Computed defect formation energy and density of states near the Fermi level for a set of nitrogen vacancies in crystals that contain nitrogen

Every value in the table below is a calculated one: VASP 6.6.1 was used with PBEsol to obtain the defect formation energy and density of states near the Fermi level of 12 nitrogen vacancies in crystals that contain nitrogen.

```
crystal,crystal structure,defect,defect formation energy (eV),DOS within 0.4 eV of the Fermi level (states/eV per atom)
Ti2N,P4_2/mnm,"N vacancy, cell of 23 atoms",0.31,0.62
MoN,P6_3/mmc,"N vacancy, −0.8% biaxial strain in the (0001) plane, cell of 31 atoms",0.48,0.41
WMoN2,P3m1,"N vacancy (site 3 of 4), cell of 31 atoms",1.56,0.37
Ti2Nb2CN3,Cmmm,"N vacancy (next to 2 Nb and 4 Ti), cell of 31 atoms",2.04,0.37
Ti3InN4,Pm-3m,"N vacancy (next to 6 Ti), cell of 31 atoms",2.09,0.36
Ti7NbN8,C2/m,"N vacancy (site 4 of 4), cell of 31 atoms",2.46,0.42
Ta5NbC3N3,Imm2,"N vacancy (next to 5 Ta), cell of 35 atoms",2.85,0.33
HfTi3N4,R-3m,"N vacancy (next to 6 Ti), cell of 31 atoms",2.88,0.39
HfTi3C2N2,Pmm2,"N vacancy (site 1 of 2), cell of 31 atoms",3.28,0.29
ZrHf2CN2,P-3m1,"N vacancy, cell of 23 atoms",3.48,0.27
ZrHf4N5,R-3m,"N vacancy (site 1 of 3), cell of 29 atoms",3.58,0.31
TaN,WC type,"N vacancy, −2.4% biaxial strain in the (0001) plane, cell of 35 atoms",5.05,0.16
```

- At one end of the range is the N vacancy in Ti2N, whose density of states near the Fermi level is highest in the table at 0.62 states/eV per atom, and at the other end is the N vacancy in TaN, whose density of states near the Fermi level is lowest, at 0.16 states/eV per atom.
- As a rule, though not without exceptions, the crystals whose density of states near the Fermi level is higher have a lower defect formation energy.
- Not every pair follows this pattern. Compare the N vacancy in Ti7NbN8 and the N vacancy in WMoN2: the N vacancy in Ti7NbN8 has the higher density of states near the Fermi level, 0.42 states/eV per atom to 0.37 states/eV per atom, and still its defect formation energy, 2.46 eV, is higher than the 1.56 eV of the N vacancy in WMoN2.
- It helps to split the table in two. Of the crystals, 6 contain titanium, and their mean density of states near the Fermi level is 0.41 states/eV per atom, whereas the other crystals have a mean of 0.31 states/eV per atom.

Two conventions apply to the defects: they are neutral, and their energies are for atoms exchanged with the pure elements.